Young's modulus and elastic constant C33 across crystals of space group I-4m2

Below are 9 crystals of space group I-4m2. The Young's modulus and elastic constant C33 shown for them are PET-OMat-S results from UPET 0.3.1. We should keep in mind that not all of these crystals may be makeable. Calculations of this kind cannot show that. Some exist only on paper.

```
crystal    Young's modulus (GPa)  C33 (GPa)
Mn2HgTe3                    32.6         40
HfNiRuSi2                  212.8        322
Li2NiCuO4                  190.5        170
ScAl2N3                    200.8        235
Hf2TiSiO8                  204.8        421
CaMnCoP2                   161.1         65
TiSi4C5                    246.9        340
CaZnNiP2                    74.8         65
TaSi2BiO8                  195.0        431
```

TiSi4C5 has the highest Young's modulus here, 246.9 GPa. Mn2HgTe3 has the lowest, 32.6 GPa. Now compare the elastic constant C33 with the Young's modulus. Crystals whose elastic constant C33 is higher mostly have a higher Young's modulus too. This is a tendency, not a strict rule.

Compare TaSi2BiO8 with HfNiRuSi2. The elastic constant C33 is 431 GPa for TaSi2BiO8 and 322 GPa for HfNiRuSi2. The Young's modulus is 195.0 GPa for TaSi2BiO8 and 212.8 GPa for HfNiRuSi2. So here the trend breaks, since the Young's modulus of TaSi2BiO8 is lower. 4 of the crystals contain silicon. Their average Young's modulus comes to 214.9 GPa. The other crystals average 132.0 GPa.